### Calculated values for crystals of space group R3, mean nearest-neighbour distance, bulk modulus, formation energy and Young's modulus

Using SevenNet-0+D3(BJ) in SevenNet 0.13.0, we computed the mean nearest-neighbour distance, bulk modulus, formation energy and Young's modulus of 14 crystals of space group R3. The table summarizes what came out.

\begin{tabular}{lrrrr}
\hline
crystal & mean nearest-neighbour distance (Å) & bulk modulus (GPa) & formation energy (eV/atom) & Young's modulus (GPa) \\
\hline
Mg2TiSiO6 & 1.8614 & 176 & -2.9210 & 227 \\
Mg2ZrSiO6 & 1.8863 & 146 & -2.9452 & 210 \\
Mg2HfSiO6 & 1.8866 & 160 & -3.0205 & 220 \\
AlInO3 & 1.9528 & 179 & -2.3110 & 198 \\
Zn2GeSnO6 & 1.9644 & 160 & -1.6390 & 108 \\
Sc3AlO6 & 1.9786 & 189 & -3.4976 & 223 \\
LaYAlGaO6 & 1.9969 & 164 & -3.1126 & 176 \\
KNaNb2O6 & 2.0320 & 70 & -2.4695 & 82 \\
MgHf2ZnO6 & 2.0357 & 158 & -2.9886 & 159 \\
MgZnSn2O6 & 2.0496 & 152 & -1.9365 & 148 \\
LaGa2BiO6 & 2.0565 & 140 & -2.2124 & 169 \\
MgCdSn2O6 & 2.0791 & 141 & -1.8889 & 144 \\
Al2GaInS6 & 2.3857 & 89 & -0.8905 & 90 \\
AlIn6Sb7 & 2.7774 & 43 & -0.0425 & 32 \\
\hline
\end{tabular}

The mean nearest-neighbour distance spans a range from 1.8614 Å for Mg2TiSiO6 up to 2.7774 Å for AlIn6Sb7. In most rows, a larger mean nearest-neighbour distance is paired with a lower Young's modulus. Treat this as a tendency, not a rule. When LaGa2BiO6 and Zn2GeSnO6 are compared, the tendency is reversed: LaGa2BiO6 has the larger mean nearest-neighbour distance, 2.0565 Å against 1.9644 Å, yet its Young's modulus is higher, 169 GPa against 108 GPa. A second exception is MgCdSn2O6, which has a larger mean nearest-neighbour distance than KNaNb2O6 (2.0791 Å against 2.0320 Å), yet its Young's modulus is higher than that of KNaNb2O6 (144 GPa against 82 GPa). LaYAlGaO6 and KNaNb2O6 have nearly the same mean nearest-neighbour distance (1.9969 Å and 2.0320 Å), but clearly different Young's modulus: 176 GPa against 82 GPa. The series Mg2TiSiO6 1.8614 Å, Mg2ZrSiO6 1.8863 Å, Mg2HfSiO6 1.8866 Å replaces a single element by the next one down its group, and each replacement raises the mean nearest-neighbour distance.